### Density of states near the Fermi level, mean nearest-neighbour distance and work function of films with (100) faces

This entry collects density of states near the Fermi level, mean nearest-neighbour distance and work function of 14 films with (100) faces. We calculated everything with PBE, using VASP 6.6.1.

| crystal | crystal structure | film | DOS within 0.2 eV of the Fermi level (states/eV per atom) | mean nearest-neighbour distance (Å) | work function (eV) |
|---|---|---|---|---|---|
| TiNb(100) | Cmmm | 4.9 Å | 1.5 | 2.7376 | 3.516 |
| Co3Ni2PtIr2(100) | – | 10 Å, Pt at the surface | 1.4 | 2.5031 | 5.002 |
| CsRb(100) | P4/mmm | 7.0 Å | 1.1 | 5.1117 | 2.058 |
| AuPd(100) | P4/nmm | 8.6 Å | 1.0 | 2.7602 | 4.993 |
| Ni3Sb(100) | Pmmn | 8.6 Å | 1.0 | 2.5683 | 4.670 |
| Ti2Al3Co5Cu5(100) | – | 7 Å, Ti at the surface | 0.8 | 2.4227 | 3.994 |
| TiSi2(100) | Fddd | 6.0 Å | 0.7 | 2.4915 | 3.986 |
| Co2MoB4(100) | Immm | 4.5 Å | 0.7 | 1.9118 | 5.142 |
| TaNi3(100) | Pmmn | 10.6 Å | 0.6 | 2.5163 | 4.814 |
| Li3Mg2(100) | C2/m | 7.2 Å | 0.6 | 2.8648 | 3.389 |
| AlNi4Si3(100) | – | 10 Å, Al at the surface | 0.5 | 2.2999 | 4.123 |
| SnSb(100) | I-4m2 | 9.1 Å | 0.4 | 3.0274 | 4.282 |
| InBi(100) | P4/nmm | 9.9 Å | 0.4 | 3.1397 | 3.949 |
| VO2(100) | – | 9 Å, O at the surface | 0.4 | 1.8428 | 5.769 |

We see no clear connection between density of states near the Fermi level and work function for these crystals.